We calculated the volume per atom, maximum zone-centre phonon frequency without LO shift, minimum optical phonon frequency and formation energy of 10 crystals of space group Pmn2_1 at the SevenNet-0 level with SevenNet 0.13.0. The values are listed in the table below.

| crystal | volume per atom (Å³) | max. phonon at Γ, no LO shift (cm⁻¹) | min. optical phonon at Γ (cm⁻¹) | formation energy (eV/atom) |
|---|---|---|---|---|
| LuTaO4 | 21.4 | 948.58 | 17.1 | -3.222 |
| YTi2CuO6 | 11.6 | 687.82 | 52.0 | -2.757 |
| HfNF | 13.9 | 812.27 | 88.8 | -2.498 |
| Ni2SiGe | 12.9 | 339.49 | 91.5 | -0.402 |
| CuAg2Sn | 17.8 | 159.71 | 55.2 | 0.020 |
| Pd4SiGe | 15.0 | 310.49 | 40.3 | -0.611 |
| Pd2SiGe | 15.7 | 318.11 | 62.2 | -0.519 |
| PbSO4 | 15.7 | 1046.94 | 32.6 | -1.491 |
| HfNiSi2 | 14.1 | 380.02 | 83.8 | -0.601 |
| Pt2SiGe | 16.3 | 362.15 | 11.8 | -0.609 |

In most cases, a crystal whose formation energy is higher has a maximum zone-centre phonon frequency without LO shift that is lower. Ni2SiGe and Pd4SiGe provide a counterexample. The formation energy of Ni2SiGe is higher (-0.402 eV/atom against -0.611 eV/atom), but the maximum zone-centre phonon frequency without LO shift of Ni2SiGe is higher (339.49 cm⁻¹ against 310.49 cm⁻¹).

The formation energy ranges from -3.222 eV/atom for LuTaO4 to 0.020 eV/atom for CuAg2Sn. A mean formation energy of -2.490 eV/atom is found for the 3 crystals that contain oxygen, and a mean of -0.746 eV/atom for all others.